We calculated mean nearest-neighbour distance and surface energy for 10 films with (010) faces. All values come from SevenNet-l3i5 calculations carried out in SevenNet.

```
crystal         crystal structure    film  mean nearest-neighbour distance (Å)  surface energy (J/m²)
CoB(010)                     Cmcm  10.7 Å                                 1.97                    2.4
CoNiSiGe(010)              Pmc2_1   5.7 Å                                 2.23                    1.7
YNi(010)                     Pnma  10.3 Å                                 2.62                    1.0
HfTiO4(010)                    Pc  14.2 Å                                 1.92                    0.9
PdGe(010)                    Pnma   7.1 Å                                 2.50                    0.8
Zr2SiGe(010)               P2_1/m   7.7 Å                                 2.61                    1.5
HfSnO4(010)                  Pnc2   7.3 Å                                 2.01                    1.7
Ag2Te(010)                 P2_1/c   9.1 Å                                 2.79                    0.1
TiIrO4(010)                  Cmmm   9.8 Å                                 1.94                    0.8
Na2ZnGeO4(010)               C2/m   7.6 Å                                 2.00                    0.8
```

Among these crystals, Ag2Te(010) has the largest mean nearest-neighbour distance, 2.79 Å, and HfTiO4(010) has the smallest, 1.92 Å. In this table, mean nearest-neighbour distance and surface energy show no clear relation to each other. CoB(010) and TiIrO4(010) have nearly the same mean nearest-neighbour distance (1.97 Å and 1.94 Å), yet their surface energies differ clearly: 2.4 J/m² and 0.8 J/m².